We calculated the elastic constant C44, Poisson's ratio and elastic constant C33 of 16 crystals of space group R3m with PET-OMat-S, using UPET, and collected the results in this table.

| crystal | C44 (GPa) | Poisson's ratio | C33 (GPa) |
|---|---|---|---|
| ZnPtP2 | 5 | 0.448 | 108.70 |
| Be4CdTeS4 | 15 | 0.286 | 109.42 |
| MgSnTeSe | 20 | 0.286 | 62.75 |
| Al4Ga3As2N5 | 22 | 0.222 | 91.59 |
| Al5Sb4P | 26 | 0.266 | 107.89 |
| AlGa4Sb3P2 | 29 | 0.252 | 113.72 |
| Si2Ge3Sn2C | 32 | 0.375 | 138.86 |
| Ni2PtRu2Si10 | 34 | 0.398 | 207.79 |
| Mn2CoCuSb2 | 47 | 0.288 | 163.17 |
| Nb3V3Mn2 | 61 | 0.393 | 236.24 |
| Nb3V3Fe2 | 78 | 0.352 | 247.20 |
| Co3Ni3Ru | 90 | 0.268 | 363.49 |
| MnFe2Co | 94 | 0.154 | 396.92 |
| Ta3NbCo8 | 108 | 0.270 | 385.11 |
| ScAlGa2N4 | 112 | 0.247 | 463.29 |
| Hf2Nb2RuN5 | 136 | 0.311 | 303.79 |

In most cases, the crystals with a higher elastic constant C44 also show a higher elastic constant C33. Compare Hf2Nb2RuN5 with MnFe2Co. Although the elastic constant C44 of Hf2Nb2RuN5 is higher (136 GPa against 94 GPa), its elastic constant C33 is lower, at 303.79 GPa against 396.92 GPa. ScAlGa2N4 comes out on top for elastic constant C33 with 463.29 GPa, while MgSnTeSe sits at the bottom with 62.75 GPa.